For this part of the report we calculated the defect formation energy and density of states near the Fermi level of 8 point defects in crystals that contain molybdenum using PBE+D3(BJ) in GPAW 26.7.0, and the results are collected in the table.

| crystal | crystal structure | defect | defect formation energy (eV) | DOS within 0.4 eV of the Fermi level (states/eV per atom) |
|---|---|---|---|---|
| NbWMo2S8 | Pmm2 | W interstitial, cell of 25 atoms | 0.9 | 0.22 |
| TiMo3Te4S4 | P3m1 | Te vacancy (site 1 of 4), cell of 35 atoms | 0.9 | 0.31 |
| NbW2MoS8 | P-6m2 | S vacancy (site 2 of 4), cell of 35 atoms | 2.9 | 0.21 |
| W3MoTe8 | Pm | Te vacancy (site 4 of 8), cell of 23 atoms | 3.1 | 0.40 |
| TaMoSeS3 | P3m1 | S vacancy (site 3 of 3), cell of 23 atoms | 3.2 | 0.24 |
| NbMo3S8 | P-6m2 | S vacancy (site 1 of 4), cell of 35 atoms | 3.4 | 0.24 |
| TiMoSe3S | P3m1 | Se-on-Mo antisite, cell of 24 atoms | 4.8 | 0.43 |
| TiMoSe2S2 | P3m1 | Mo vacancy, cell of 23 atoms | 5.5 | 0.48 |

Most of the time, the crystals whose defect formation energy is higher are also the ones whose density of states near the Fermi level is higher. The S vacancy in NbMo3S8 and the Te vacancy in W3MoTe8 depart from this pattern. The defect formation energy is higher for the S vacancy in NbMo3S8 (3.4 eV) than for the Te vacancy in W3MoTe8 (3.1 eV), yet the density of states near the Fermi level of the S vacancy in NbMo3S8, at 0.24 states/eV per atom, is lower than the 0.40 states/eV per atom found for the Te vacancy in W3MoTe8. For the 3 crystals in the table that contain selenium, the mean defect formation energy comes to 4.5 eV. For all the others it is 2.2 eV.